Calculated volume per atom, density and elastic constant C33 of crystals of space group P4/mmm

In the table that follows, 10 crystals of space group P4/mmm are listed together with their volume per atom, density and elastic constant C33. These values were not measured but calculated, with SevenNet-l3i5 in SevenNet.

| crystal | volume per atom (Å³) | density (g/cm³) | C33 (GPa) |
|---|---|---|---|
| SrCaCu2S4 | 20.46 | 3.89 | 98 |
| TiNiSi2 | 12.87 | 5.25 | 177 |
| MgIn3 | 25.58 | 5.98 | 38 |
| La2MgSiO6 | 11.32 | 6.25 | 311 |
| KNb2BiO6 | 13.58 | 6.48 | 303 |
| TiPbTeO2 | 19.09 | 7.21 | 116 |
| Ni5SiAs | 12.02 | 7.83 | 195 |
| Ti2RuMo | 15.14 | 8.02 | 280 |
| DyBi2O4F | 16.02 | 8.60 | 113 |
| TaCuIr2 | 14.77 | 17.67 | 359 |

As a tendency, the volume per atom decreased across the table as the elastic constant C33 increased. One exception was TaCuIr2: its elastic constant C33 was higher than that of Ni5SiAs (359 GPa against 195 GPa), yet its volume per atom, 14.77 Å³, was larger than the 12.02 Å³ of Ni5SiAs. A further exception was Ti2RuMo. Its elastic constant C33 (280 GPa) was higher than that of TiNiSi2 (177 GPa), yet its volume per atom (15.14 Å³) was larger than the 12.87 Å³ found for TiNiSi2.